The values below are calculated with r2SCAN in GPAW and cover the density of states near the Fermi level and Fermi velocity of 11 crystals that contain aluminium. We use crystal structures that were previously relaxed with PBE. The mean atomic mass follows from the formula alone and is not a result of the calculations.

| crystal | DOS within 0.2 eV of the Fermi level (states/eV per atom) | mean atomic mass (u) | mean Fermi velocity (×10⁵ m/s) |
|---|---|---|---|
| LiAl3 (I4/mmm) | 0.3 | 22 | 11.59 |
| ScZnAlPd (F-43m) | 0.4 | 61 | 5.69 |
| AlSn (CsCl type) | 0.5 | 73 | 14.07 |
| NbAl2Ni (I-4m2) | 0.8 | 51 | 3.15 |
| Mg3Al (Cu3Au type) | 0.4 | 25 | 10.29 |
| AlCoCuIr (F-43m) | 0.6 | 85 | 4.35 |
| TiTaAl2 (I4/mmm) | 0.6 | 71 | 4.21 |
| Al2CuRh (P4/mmm) | 0.3 | 55 | 7.53 |
| Ti2AlGa (P4/mmm) | 0.7 | 48 | 4.02 |
| Al3Cu (Cu3Au type) | 0.3 | 36 | 13.27 |
| TiAl (WC type) | 1.2 | 37 | 3.16 |

The Fermi velocity ranges from 3.15 ×10⁵ m/s for NbAl2Ni to 14.07 ×10⁵ m/s for AlSn. The data show a broad trend in which the Fermi velocity is lower where the density of states near the Fermi level is higher. AlSn departs from this trend: its density of states near the Fermi level is higher than that of Al2CuRh (0.5 states/eV per atom against 0.3 states/eV per atom), yet its Fermi velocity is higher (14.07 ×10⁵ m/s against 7.53 ×10⁵ m/s). Averaged over the 3 crystals that contain titanium, the Fermi velocity is 3.80 ×10⁵ m/s, compared with 8.74 ×10⁵ m/s for the rest.